## Crystals of four elements and their mean nearest-neighbour distance and density

For 16 crystals of four elements, the mean nearest-neighbour distance and density were calculated with r2SCAN, using VASP, and the results are collected in the following table. Of the quantities listed, only the mean atomic mass is obtained from the formula rather than from the calculations.

```json
[
  {"crystal": "TaWSi2C4 (P3m1)", "mean nearest-neighbour distance (Å)": 1.9463, "mean atomic mass (u)": 58.6, "density (g/cm³)": 8.16},
  {"crystal": "HfTiNi2O6 (R3)", "mean nearest-neighbour distance (Å)": 1.9652, "mean atomic mass (u)": 44.0, "density (g/cm³)": 6.90},
  {"crystal": "Hf2FeNiO6 (R3)", "mean nearest-neighbour distance (Å)": 2.0327, "mean atomic mass (u)": 56.8, "density (g/cm³)": 8.28},
  {"crystal": "Li2VWO4 (P-1)", "mean nearest-neighbour distance (Å)": 2.0353, "mean atomic mass (u)": 39.1, "density (g/cm³)": 7.52},
  {"crystal": "YSc4Ga2N7 (Cm)", "mean nearest-neighbour distance (Å)": 2.1127, "mean atomic mass (u)": 36.2, "density (g/cm³)": 5.15},
  {"crystal": "TiTa2Nb2C5 (R-3m)", "mean nearest-neighbour distance (Å)": 2.2153, "mean atomic mass (u)": 65.6, "density (g/cm³)": 9.89},
  {"crystal": "Ti6AlSiC4 (P-6m2)", "mean nearest-neighbour distance (Å)": 2.2185, "mean atomic mass (u)": 32.5, "density (g/cm³)": 4.37},
  {"crystal": "CoIr2RuSi8 (P2/m)", "mean nearest-neighbour distance (Å)": 2.3472, "mean atomic mass (u)": 64.1, "density (g/cm³)": 7.36},
  {"crystal": "Be3AlBi2P (P-6m2)", "mean nearest-neighbour distance (Å)": 2.3903, "mean atomic mass (u)": 71.9, "density (g/cm³)": 5.96},
  {"crystal": "In2CdGeAs4 (I-42m)", "mean nearest-neighbour distance (Å)": 2.5228, "mean atomic mass (u)": 89.3, "density (g/cm³)": 5.51},
  {"crystal": "TaNb5As3P3 (Cm)", "mean nearest-neighbour distance (Å)": 2.5607, "mean atomic mass (u)": 80.3, "density (g/cm³)": 7.98},
  {"crystal": "NiCuPdSb (Pmmm)", "mean nearest-neighbour distance (Å)": 2.6698, "mean atomic mass (u)": 87.6, "density (g/cm³)": 10.08},
  {"crystal": "ZnHg7Te5Se3 (R3m)", "mean nearest-neighbour distance (Å)": 2.7239, "mean atomic mass (u)": 146.5, "density (g/cm³)": 7.50},
  {"crystal": "TaNbRuW (F-43m)", "mean nearest-neighbour distance (Å)": 2.7585, "mean atomic mass (u)": 139.7, "density (g/cm³)": 14.36},
  {"crystal": "Mg2ZnTeSe2 (P-3m1)", "mean nearest-neighbour distance (Å)": 2.7630, "mean atomic mass (u)": 66.6, "density (g/cm³)": 5.09},
  {"crystal": "Mg2Pb2Te3Se (Fmm2)", "mean nearest-neighbour distance (Å)": 2.7745, "mean atomic mass (u)": 115.6, "density (g/cm³)": 5.03}
]
```

In general, a larger mean nearest-neighbour distance goes together with a higher mean atomic mass. Compare Ti6AlSiC4 with TaWSi2C4. The mean nearest-neighbour distance is larger for Ti6AlSiC4 (2.2185 Å, against 1.9463 Å), while the mean atomic mass of Ti6AlSiC4 is lower (32.5 u, against 58.6 u).

Mg2Pb2Te3Se shows the largest mean nearest-neighbour distance in the table (2.7745 Å), while the smallest belongs to TaWSi2C4 (1.9463 Å). With mean nearest-neighbour distance values of 2.7585 Å and 2.7630 Å, TaNbRuW and Mg2ZnTeSe2 are close in this respect. Their mean atomic masses, 139.7 u and 66.6 u, are not. It should be kept in mind that such calculations do not establish whether every one of these crystals can be made. Some are known only on paper.